Computed lattice parameter a, formation energy and band gap of selected crystals with the cubic perovskite structure that contain oxygen

The following lattice parameter a, formation energy and band gap of 14 crystals with the cubic perovskite structure that contain oxygen come from calculations I ran in SIESTA with vdW-DF-C09.

| crystal | a (Å) | formation energy (eV/atom) | band gap (eV) |
|---|---|---|---|
| SnPbO3 | 4.12 | -1.475 | 0.7 |
| SrIrO3 | 3.95 | -1.903 | 0.0 |
| BaPbO3 | 4.33 | -2.005 | 0.0 |
| SrRuO3 | 3.92 | -2.126 | 0.0 |
| SrSnO3 | 4.10 | -2.393 | 0.8 |
| SrFeO3 | 3.80 | -2.482 | 0.0 |
| PbTiO3 | 3.94 | -2.603 | 1.6 |
| LuGaO3 | 3.79 | -2.659 | 2.9 |
| PbZrO3 | 4.16 | -2.701 | 2.3 |
| HfPbO3 | 4.13 | -2.774 | 2.4 |
| LaGaO3 | 3.88 | -3.017 | 3.3 |
| BaNbO3 | 4.08 | -3.330 | 0.0 |
| SrZrO3 | 4.14 | -3.595 | 3.2 |
| SrHfO3 | 4.11 | -3.674 | 3.7 |

I see a general tendency for the band gap to decrease as the formation energy increases. PbTiO3 goes against this. Its formation energy is higher than that of BaNbO3 (-2.603 eV/atom against -3.330 eV/atom), yet its band gap is larger (1.6 eV against 0.0 eV).